For 14 films with (110) faces, the electron affinity, band gap and ionisation energy were calculated with PBE+D3 in GPAW and are given in the table. The crystal structures had been relaxed beforehand with a different method, PBEsol.

```
crystal       crystal structure             film  electron affinity (eV)  band gap (eV)  ionisation energy (eV)
MgO(110)              rock salt           17.9 Å                    2.42          2.204                     4.6
InAs(110)           zinc blende            6.4 Å                    4.48          0.397                     4.9
SnC(110)            zinc blende  3.6 Å, H-capped                    2.03          2.958                     5.0
InCuSe2(110)              I-42d            8.2 Å                    4.32          0.677                     5.0
Ga2AsP(110)               I-42d            9.8 Å                    4.28          0.843                     5.1
CdTe(110)           zinc blende            6.9 Å                    3.67          1.542                     5.2
AlAs(110)           zinc blende           18.1 Å                    4.41          0.917                     5.3
Cd2SeS(110)              P4/mmm            5.5 Å                    4.56          0.777                     5.3
HgS(110)            zinc blende           18.7 Å                    5.21          0.281                     5.5
CdO(110)            zinc blende            9.0 Å                    5.13          0.525                     5.7
MgCdSe2(110)              I-42d            4.2 Å                    3.59          2.455                     6.0
LiCl(110)             rock salt           12.6 Å                    1.15          5.214                     6.4
Si2N2O(110)              Cmc2_1            9.4 Å                    3.01          3.671                     6.7
ZnCl2(110)                I-42d            5.8 Å                    2.97          4.356                     7.3
```

The values of band gap span from 5.214 eV for LiCl(110) down to 0.281 eV for HgS(110). The electron affinity tends to fall as the band gap rises across the table. Si2N2O(110) and MgO(110) are one exception to this tendency: Si2N2O(110) has the larger band gap (3.671 eV against 2.204 eV), yet its electron affinity is larger (3.01 eV against 2.42 eV). The 3 crystals that contain arsenic have a mean band gap of 0.719 eV. The others have a mean band gap of 2.242 eV.